The table lists 6 crystals of space group P-3m1 together with their band gap, mean nearest-neighbour distance, net spin moment per atom and minimum optical phonon frequency. All values were calculated with PBEsol in Quantum ESPRESSO 7.5.

| crystal | band gap (eV) | mean nearest-neighbour distance (Å) | net moment per atom (μB) | min. optical phonon at Γ (cm⁻¹) |
|---|---|---|---|---|
| CrPtTe2 | 0.000 | 2.764 | 0.792 | 50 |
| NiPd | 0.000 | 2.499 | 0.512 | 69 |
| Ni2Pt | 0.000 | 2.485 | 0.574 | 97 |
| CrPdSb2 | 0.000 | 2.727 | 0.765 | 124 |
| MnFeTe2 | 0.000 | 2.625 | 1.214 | 138 |
| Li2MnO2 | 1.007 | 1.996 | 1.000 | 158 |

Look at the column for the minimum optical phonon frequency. Its largest entry, 158 cm⁻¹, is that of Li2MnO2. Its smallest entry, 50 cm⁻¹, is that of CrPtTe2. A tendency appears when we sort by the minimum optical phonon frequency. As the minimum optical phonon frequency becomes higher, the band gap mostly becomes larger. The band gaps here come from PBEsol. Such band gaps are usually smaller than measured ones.